This table collects calculated band gap and mean nearest-neighbour distance for 14 crystals that contain lanthanum. The method throughout is r2SCAN+D3(BJ)-ATM, and the program is the unnamed code. The mean atomic mass needs no calculation of this kind, since it is fixed by the formula of each crystal.

```
crystal	band gap (eV)	mean nearest-neighbour distance (Å)	mean atomic mass (u)
LaLuAl2O6 (R32)	5.43	1.976	46.38
LaNbO4 (I4_1/a)	4.67	1.972	49.30
LaLuGa2O6 (R32)	4.58	2.026	54.93
KLaZrSnO6 (I4/mmm)	4.44	2.192	48.39
LaCl3 (P6_3/m)	4.39	2.952	61.31
Ba2LaTaO6 (R-3)	4.22	2.180	69.05
LaAlO3 (cubic perovskite)	4.03	2.046	42.78
NaLaZr2O6 (Amm2)	3.94	2.133	44.03
KLaZr2O6 (P4/mmm)	3.62	2.221	45.64
K2La2ZrSn3O12 (I4mm)	3.62	2.181	49.77
LaLuS3 (Pnma)	2.61	2.677	82.01
La2SeS (P4/mmm)	0.00	2.989	97.21
LaS (rock salt)	0.00	2.933	85.48
La6MgAl (P4/mmm)	0.00	3.507	110.59
```

The mean nearest-neighbour distance ranges from 1.972 Å for LaNbO4 to 3.507 Å for La6MgAl. Broadly, the mean nearest-neighbour distance moves against the band gap: a larger band gap mostly goes with a smaller mean nearest-neighbour distance. Compare LaCl3 with K2La2ZrSn3O12: the band gap of LaCl3 is larger (4.39 eV against 3.62 eV), while its mean nearest-neighbour distance is larger (2.952 Å against 2.181 Å). This runs against the tendency. Another case that does not follow the tendency involves KLaZrSnO6 and LaAlO3. With 4.44 eV, the band gap of KLaZrSnO6 is larger than the 4.03 eV of LaAlO3, while the mean nearest-neighbour distance of KLaZrSnO6 is larger, 2.192 Å against 2.046 Å. KLaZrSnO6 and LaCl3 have nearly the same band gap (4.44 eV and 4.39 eV), but clearly different mean nearest-neighbour distances: 2.192 Å and 2.952 Å.

The calculations say nothing about whether each of these crystals can actually be made, and some of them exist only on paper.